The following values of the Poisson's ratio, elastic constant C12 and shear modulus refer to 14 crystals that contain cobalt and were obtained from PBE calculations performed with GPAW.

```
crystal      structure  Poisson's ratio  C12 (GPa)  shear modulus (GPa)
NbCo3       Cu3Au type           0.2638        174               133.77
NbCoRu2         P4/mmm           0.2946        198               121.75
NbMnAlCo         F-43m           0.2670        129               112.34
Al2CoRu        Heusler           0.2569        127               110.76
MnCo2Si        Heusler           0.2890        175               109.51
VCoSi     half-Heusler           0.2685        129               105.38
Co3Pd       Cu3Au type           0.2868        158                98.26
TaCo2Ag         P4/mmm           0.2958        118                97.61
Ta2CoMo        Heusler           0.3139        155                92.24
CoRuSi2         P4/mmm           0.3505        188                77.08
Al2CoPt        Heusler           0.3092        142                76.40
Al2CoCu        Heusler           0.3149        131                62.97
Ga2Co           P4/mmm           0.2924         45                55.72
CdFeCo2        Heusler           0.3600        140                46.76
```

The shear modulus ranges from 46.76 GPa for CdFeCo2 to 133.77 GPa for NbCo3. Crystals with a higher Poisson's ratio tend, on the whole, to have a lower shear modulus. NbCoRu2 and VCoSi illustrate that the relation is not strict: NbCoRu2 has the higher Poisson's ratio of the two (0.2946 against 0.2685), yet the higher shear modulus (121.75 GPa against 105.38 GPa).